Calculations with LDA in VASP provided the minimum direct gaps of the 6 crystals of three elements collected in the following table. The atomic positions and cell shapes were taken from earlier relaxations carried out with PBE. Of the quantities listed, the mean atomic mass alone is taken from the formula and not from the calculations.

```
crystal,structure,minimum direct gap (eV),mean atomic mass (u)
Si3GeO8,Immm,3.46,23.7
ScAlO3,R32,4.33,24.0
AlCuS2,I-42d,1.54,38.7
LiTaO3,C2/c,4.12,47.2
HfMoO5,I4mm,0.88,50.6
ZrHf3O8,P-4m2,4.21,62.9
```

Of all the entries, ScAlO3 shows the largest minimum direct gap (4.33 eV), while HfMoO5 shows the smallest minimum direct gap (0.88 eV). Within this table, the minimum direct gap and the mean atomic mass show no clear relation to each other.